**Surface energy and electron affinity of films that contain germanium**

For 6 films that contain germanium, the table gives the surface energy and electron affinity as calculated with r2SCAN+D3(BJ)-ATM in the unnamed plane-wave code.

<table>
<tr><th>crystal</th><th>crystal structure</th><th>film</th><th>surface energy (J/m²)</th><th>electron affinity (eV)</th></tr>
<tr><td>Cu2GeS3(010)</td><td>Cc</td><td>17.0 Å</td><td>0.63</td><td>4.44</td></tr>
<tr><td>CdGeAs2(110)</td><td>I-42d</td><td>8.4 Å</td><td>0.68</td><td>4.40</td></tr>
<tr><td>Ca2Ge3O8(110)</td><td>C2/m</td><td>15.4 Å</td><td>1.12</td><td>3.25</td></tr>
<tr><td>SiGeO4(010)</td><td>P2_1/c</td><td>4.4 Å</td><td>1.35</td><td>5.10</td></tr>
<tr><td>GeO2(110)</td><td>rutile</td><td>9.4 Å</td><td>1.43</td><td>5.91</td></tr>
<tr><td>SiGeN2O(001)</td><td>P2_1</td><td>4.8 Å</td><td>1.76</td><td>3.77</td></tr>
</table>

SiGeN2O(001) tops the table in surface energy with 1.76 J/m², while Cu2GeS3(010) is at the bottom with 0.63 J/m². In this table, electron affinity and surface energy show no clear relation.